### The elastic constant C44, density and elastic constant C12 of crystals of two elements from calculation

The table lists the elastic constant C44, density and elastic constant C12 of 16 crystals of two elements, calculated with SevenNet-0+D3(BJ) in SevenNet. Unlike the other columns, the mean atomic mass was derived from the formula rather than calculated.

| crystal | structure | C44 (GPa) | density (g/cm³) | mean atomic mass (u) | C12 (GPa) |
|---|---|---|---|---|---|
| MgI2 | CdI2 type | 3.9 | 4.582 | 92.7 | 15.87 |
| MgCl2 | CdI2 type | 4.5 | 2.342 | 31.7 | 16.53 |
| CdTe | wurtzite | 7.3 | 5.727 | 120.0 | 36.15 |
| CdO | zinc blende | 26.7 | 6.403 | 64.2 | 91.14 |
| HfSe2 | CdI2 type | 11.4 | 7.727 | 112.1 | 31.32 |
| MgTe | wurtzite | 8.0 | 3.819 | 76.0 | 29.70 |
| Sn3N4 | P6_3/m | 20.9 | 5.740 | 58.9 | 102.69 |
| InSe | R3m | 2.9 | 5.405 | 96.9 | 31.17 |
| InN | wurtzite | 42.0 | 6.805 | 64.4 | 98.20 |
| InS | R3m | 8.7 | 4.686 | 73.4 | 35.87 |
| MgBr2 | CdI2 type | 3.7 | 3.797 | 61.4 | 18.45 |
| CdS | wurtzite | 11.5 | 4.739 | 72.2 | 53.76 |
| HgSe | zinc blende | 11.7 | 7.844 | 139.8 | 45.39 |
| AlN | wurtzite | 99.1 | 3.274 | 20.5 | 155.64 |
| InTe | R3m | 3.2 | 5.688 | 121.2 | 20.44 |
| CdSe | wurtzite | 10.1 | 5.518 | 95.7 | 46.13 |

- The highest elastic constant C12 in the table was found for AlN, at 155.64 GPa, and the lowest for MgI2, at 15.87 GPa.
- The data showed a general tendency for the elastic constant C44 to be higher where the elastic constant C12 was higher.
- The tendency did not hold for InSe compared with MgCl2: with a higher elastic constant C12 (31.17 GPa against 16.53 GPa), InSe had a lower elastic constant C44, 2.9 GPa against 4.5 GPa.
- A mean elastic constant C12 of 118.84 GPa was found for the 3 crystals that contain nitrogen, and one of 36.30 GPa for the rest.
- Along the series CdS 53.76 GPa, CdSe 46.13 GPa, CdTe 36.15 GPa, in which one element was replaced by the next one down its group, the elastic constant C12 fell at every step.